Computed mean nearest-neighbour distances, crystals of three elements

For 13 crystals of three elements, mean nearest-neighbour distances were calculated with PET-MAD-S 1.6, using UPET. The results are collected below. Unlike the other values, the mean atomic mass comes directly from the formula.

<table>
<tr><th>crystal</th><th>mean nearest-neighbour distance (Å)</th><th>mean atomic mass (u)</th></tr>
<tr><td>SiGeO4 (P2_1)</td><td>1.66</td><td>27.45</td></tr>
<tr><td>Li8PtO6 (R-3)</td><td>1.91</td><td>23.11</td></tr>
<tr><td>Al2InN3 (Cc)</td><td>1.93</td><td>35.13</td></tr>
<tr><td>TiWO4 (P2_1/c)</td><td>1.97</td><td>49.28</td></tr>
<tr><td>Ta3CN2 (Imm2)</td><td>2.09</td><td>97.15</td></tr>
<tr><td>K2PdF4 (I4/mmm)</td><td>2.23</td><td>37.23</td></tr>
<tr><td>Al5GaAs6 (Cm)</td><td>2.46</td><td>54.51</td></tr>
<tr><td>TiPtSi (half-Heusler)</td><td>2.54</td><td>90.34</td></tr>
<tr><td>Cu6GeSn (Pmm2)</td><td>2.59</td><td>71.58</td></tr>
<tr><td>CoAuSn2 (P3m1)</td><td>2.61</td><td>123.33</td></tr>
<tr><td>TiZn2Pd (Heusler)</td><td>2.65</td><td>71.26</td></tr>
<tr><td>RbScS2 (R-3m)</td><td>2.79</td><td>48.64</td></tr>
<tr><td>Ge2SnTe3 (P-3m1)</td><td>3.03</td><td>107.80</td></tr>
</table>

Ge2SnTe3 and SiGeO4 mark the two ends of the range in mean nearest-neighbour distance, with 3.03 Å and 1.66 Å. For most crystals, the higher the mean atomic mass, the larger the mean nearest-neighbour distance. The trend does not always hold. Ta3CN2 has a higher mean atomic mass than RbScS2 (97.15 u against 48.64 u), yet its mean nearest-neighbour distance is smaller: 2.09 Å compared with 2.79 Å. The mean atomic mass hardly separates TiWO4 (49.28 u) from RbScS2 (48.64 u), while the mean nearest-neighbour distance does, with 1.97 Å against 2.79 Å.